I ran PBEsol calculations in VASP 6.6.1 for 12 crystals that contain oxygen. The table gives their degree of spin polarisation near the Fermi level, net spin moment per atom and formation energy. The mean atomic mass was not calculated. It is read off from the formula of each crystal.

```
crystal     structure  degree of spin polarisation (%)  mean atomic mass (u)  net moment per atom (μB)  formation energy (eV/atom)
TiCrO4           Cmmm                              100                    27                      0.33                       -2.53
TiCoO3            R-3                              100                    31                      0.60                       -2.17
Sr2HfFeO6       Fm-3m                              100                    51                      0.20                       -2.78
VAlO3             R32                              100                    25                      0.40                       -2.69
Li2AlNiO4        C2/m                              100                    20                      0.12                       -2.10
CdCuSiGeO6         R3                               99                    37                      0.10                       -1.65
Sr2HgOsO6       Fm-3m                               98                    66                      0.20                       -1.60
LuZnFeO4          R3m                               83                    51                      0.40                       -2.13
Nd2FeRhO6      P4/mmm                               66                    54                      0.98                       -2.12
ScFeO3            R3m                               65                    30                      0.50                       -2.10
TaFeSn2O6      P4/mmm                               56                    57                      0.32                       -1.76
CaRu2PbO6       I-42m                               29                    55                      0.24                       -1.47
```

TiCrO4 has a degree of spin polarisation near the Fermi level of 100 % and CdCuSiGeO6 one of 99 %, nearly the same. The formation energy is -2.53 eV/atom for TiCrO4 but -1.65 eV/atom for CdCuSiGeO6. Crystals with a higher degree of spin polarisation near the Fermi level mostly have a lower formation energy. It is a tendency, not a strict rule. Compare CdCuSiGeO6 with Nd2FeRhO6. CdCuSiGeO6 has the higher degree of spin polarisation near the Fermi level of the two, 99 % against 66 %. Its formation energy is still higher, -1.65 eV/atom against -2.12 eV/atom.